Calculations were carried out with VASP at the r2SCAN level for 6 films that contain rhodium. The electron affinity, surface energy and ionisation energy obtained are listed below.

```
crystal          crystal structure    film  electron affinity (eV)  surface energy (J/m²)  ionisation energy (eV)
RhSbS(001)                   P2_13  12.0 Å                     4.6                  1.056                    5.02
TiRhAs(110)           half-Heusler   4.1 Å                     3.8                  1.762                    4.23
Rh2WO6(001)               P4_2/mnm   9.0 Å                     4.3                  1.622                    4.32
TaRhO4(110)                 I4_1md   9.5 Å                     6.0                  1.551                    6.78
Na2LiRh3O6(010)               C2/m   9.4 Å                     3.5                  2.007                    3.63
RhP2(100)                   P2_1/c  15.8 Å                     5.2                  1.168                    5.35
```

The ionisation energy and the electron affinity place the crystals in the same order throughout. The highest ionisation energy in the table is found for TaRhO4(110) (6.78 eV), and the lowest for Na2LiRh3O6(010) (3.63 eV).